**Worked example on point defects in crystals that contain nickel: outward shift of the neighbours and maximum shift of a host atom**

The table below listed the outward shift of the neighbours and maximum shift of a host atom of 11 point defects in crystals that contain nickel, all calculated with EAM in LAMMPS.

```
crystal,crystal structure,defect,mean outward shift of neighbours (Å),max. shift of a host atom (Å)
FeCoNi,I4mm,"Ni vacancy, cell of 26 atoms",-0.02,0.024
NiCu,P4/nmm,"Cu-on-Ni antisite, cell of 32 atoms",0.01,0.013
FeNiPt2,P4/mmm,"Ni vacancy, cell of 31 atoms",-0.03,0.081
AlNi,R-3m,"Ni-on-Al antisite, +1.6% biaxial strain in the (0001) plane, cell of 32 atoms",-0.04,0.089
FeNi,R-3m,"Fe-on-Ni antisite, cell of 32 atoms",0.00,0.016
ZrNi5,F-43m,"Ni-on-Zr antisite, cell of 24 atoms",-0.03,0.037
CoNi3,I4/mmm,"Ni-on-Co antisite, cell of 32 atoms",0.00,0.001
Fe6Co3Ni2Pd,Cmmm,"Pd-on-Fe antisite (next to 4 Co, 4 Fe, 2 Ni and 2 Pd), cell of 24 atoms",0.04,0.053
Al5Ni2,P6_3/mmc,"Ni vacancy (9-fold site), cell of 27 atoms",-0.05,0.114
TiNi,P2_1/m,"Ni vacancy, −1.5% biaxial strain in the (010) plane, cell of 23 atoms",-0.04,0.439
Fe3Ni,Fm-3m,"Ni vacancy, cell of 31 atoms",-0.06,0.055
```

The largest maximum shift of a host atom in the table belonged to the Ni vacancy in TiNi, at 0.439 Å, while the Ni-on-Co antisite in CoNi3 had the smallest maximum shift of a host atom, at 0.001 Å. As a rule, though not without exceptions, the crystals with the larger outward shift of the neighbours were those with the smaller maximum shift of a host atom.

Comparing the Pd-on-Fe antisite in Fe6Co3Ni2Pd with the Fe-on-Ni antisite in FeNi gave a counterexample. The outward shift of the neighbours of the Pd-on-Fe antisite in Fe6Co3Ni2Pd, 0.04 Å, was larger than that of the Fe-on-Ni antisite in FeNi, 0.00 Å, whereas its maximum shift of a host atom, 0.053 Å, was larger than the 0.016 Å found for the Fe-on-Ni antisite in FeNi. Another departure appeared when the Ni vacancy in TiNi was compared with the Ni vacancy in Fe3Ni. Although the Ni vacancy in TiNi had a larger outward shift of the neighbours (-0.04 Å versus -0.06 Å), the maximum shift of a host atom we obtained for it, 0.439 Å, was larger than that of the Ni vacancy in Fe3Ni, which was 0.055 Å.